# Calculated formation energy, net spin moment per atom and volume per atom of crystals of three elements

We consider 14 crystals of three elements. Their formation energy, net spin moment per atom and volume per atom, given in the table, are results of PBE calculations carried out in VASP 6.6.1.

```json
[
  {"crystal": "V3Cu4Sn4", "structure": "Immm", "formation energy (eV/atom)": 0.259, "net moment per atom (μB)": 0.592, "volume per atom (Å³)": 17.8},
  {"crystal": "MnFe3Co2", "structure": "P4/mmm", "formation energy (eV/atom)": 0.010, "net moment per atom (μB)": 2.050, "volume per atom (Å³)": 11.4},
  {"crystal": "Fe3Co3Ni4", "structure": "P4mm", "formation energy (eV/atom)": -0.030, "net moment per atom (μB)": 1.547, "volume per atom (Å³)": 11.1},
  {"crystal": "LaFe5Sn", "structure": "P6_3/mmc", "formation energy (eV/atom)": -0.035, "net moment per atom (μB)": 1.493, "volume per atom (Å³)": 15.9},
  {"crystal": "Y3Fe13Si2", "structure": "P6/mmm", "formation energy (eV/atom)": -0.203, "net moment per atom (μB)": 1.368, "volume per atom (Å³)": 14.3},
  {"crystal": "BeFeNi2", "structure": "P4/mmm", "formation energy (eV/atom)": -0.250, "net moment per atom (μB)": 0.785, "volume per atom (Å³)": 10.1},
  {"crystal": "Al11Ni4Cu3", "structure": "Amm2", "formation energy (eV/atom)": -0.316, "net moment per atom (μB)": 0.000, "volume per atom (Å³)": 14.3},
  {"crystal": "TiMnRh6", "structure": "P6_3/mmc", "formation energy (eV/atom)": -0.368, "net moment per atom (μB)": 0.000, "volume per atom (Å³)": 14.0},
  {"crystal": "SrCo2As4", "structure": "Fddd", "formation energy (eV/atom)": -0.391, "net moment per atom (μB)": 0.135, "volume per atom (Å³)": 20.7},
  {"crystal": "Nb4CrGe3", "structure": "I4/mcm", "formation energy (eV/atom)": -0.398, "net moment per atom (μB)": 0.000, "volume per atom (Å³)": 16.2},
  {"crystal": "MnW2B2", "structure": "Pbam", "formation energy (eV/atom)": -0.413, "net moment per atom (μB)": 0.000, "volume per atom (Å³)": 10.7},
  {"crystal": "Zr3Mn2Ga6", "structure": "Pmmn", "formation energy (eV/atom)": -0.464, "net moment per atom (μB)": 0.351, "volume per atom (Å³)": 16.8},
  {"crystal": "TaCoB", "structure": "Pmmn", "formation energy (eV/atom)": -0.621, "net moment per atom (μB)": 0.000, "volume per atom (Å³)": 10.9},
  {"crystal": "FeSbO3", "structure": "R3c", "formation energy (eV/atom)": -1.238, "net moment per atom (μB)": 0.000, "volume per atom (Å³)": 13.2}
]
```

The 6 crystals that contain iron have a mean net spin moment per atom of 1.207 μB, the others one of 0.135 μB. In most cases, the crystals whose formation energy is higher are also those whose net spin moment per atom is larger. The tendency does not hold in every case. Compare Al11Ni4Cu3 and Zr3Mn2Ga6: the former has the higher formation energy (-0.316 eV/atom against -0.464 eV/atom), but its net spin moment per atom is smaller (0.000 μB against 0.351 μB).